Crystals of space group P1 that contain oxygen: computed volume per atom and band gap

The table lists volume per atom and band gap for 10 crystals of space group P1 that contain oxygen, calculated at the PBEsol level with VASP 6.6.1.

```
crystal      volume per atom (Å³)  band gap (eV)
WMoS3O                      15.44          0.000
MgHgSi2S5O                  17.35          0.739
ZrGe2S2O4                   17.26          2.324
Ta2SbAsO8                   13.01          2.347
Rb8SiGeO8                   20.36          2.530
ScAlGa2O6                   10.81          3.027
ScTiInSiO7                  12.55          3.436
GeO2                        19.55          3.619
La2B4BrClO8                 13.54          4.139
ZrTiSi2O8                   21.39          4.189
```

The volume per atom of ZrTiSi2O8, 21.39 Å³, is the largest volume per atom listed, while that of ScAlGa2O6, 10.81 Å³, is the smallest volume per atom. Sorting by volume per atom does not bring the band gaps into any clear order. The 3 crystals that contain germanium have a mean volume per atom of 19.06 Å³, the others one of 14.87 Å³.